**Table of band gap and electron affinity for films with (11-20) faces**

For 15 films with (11-20) faces, the band gap and electron affinity were calculated with optB88-vdW using CP2K 2026.2, and the results are collected below. All calculations start from structures that had already been relaxed with r2SCAN.

| crystal | crystal structure | film | band gap (eV) | electron affinity (eV) |
|---|---|---|---|---|
| ZnHgSeS(11-20) | P3m1 | 6.1 Å | 1.603 | 4.47 |
| Cs2O(11-20) | R-3m | 8.2 Å | 0.694 | 1.71 |
| Al2GaAsP2(11-20) | P3m1 | 3.9 Å | 2.142 | 3.84 |
| ZnCd4Te5(11-20) | R3m | 6.8 Å | 1.611 | 3.77 |
| Sc3AlN4(11-20) | R-3m | 6.2 Å | 1.222 | 2.82 |
| GaCuO2(11-20) | R-3m | 5.9 Å | 0.615 | 4.42 |
| Sr2Au2AsP(11-20) | P-6m2 | 8.8 Å | 0.416 | 3.53 |
| Al4PN3(11-20) | P3m1 | 6.5 Å | 1.585 | 3.55 |
| GaInAs2(11-20) | R3m | 8.3 Å | 0.941 | 4.15 |
| TaSiC2(11-20) | R3m | 6.4 Å | 0.227 | 4.32 |
| BaAgAs(11-20) | P6_3/mmc | 4.5 Å | 0.740 | 2.84 |
| InBP2(11-20) | R3m | 7.3 Å | 0.690 | 4.53 |
| Al3In2P5(11-20) | R3m | 4.0 Å | 2.157 | 3.86 |
| NaSbO3(11-20) | R-3 | 10.7 Å | 2.111 | 5.19 |
| SrBi2O6(11-20) | P-31m | 8.4 Å | 0.732 | 6.47 |

In this table, the electron affinity and the band gap show no clear relation. The electron affinity ranges from 1.71 eV for Cs2O(11-20) up to 6.47 eV for SrBi2O6(11-20). ZnHgSeS(11-20) and InBP2(11-20) have nearly the same electron affinity (4.47 eV and 4.53 eV) but clearly different band gaps (1.603 eV and 0.690 eV).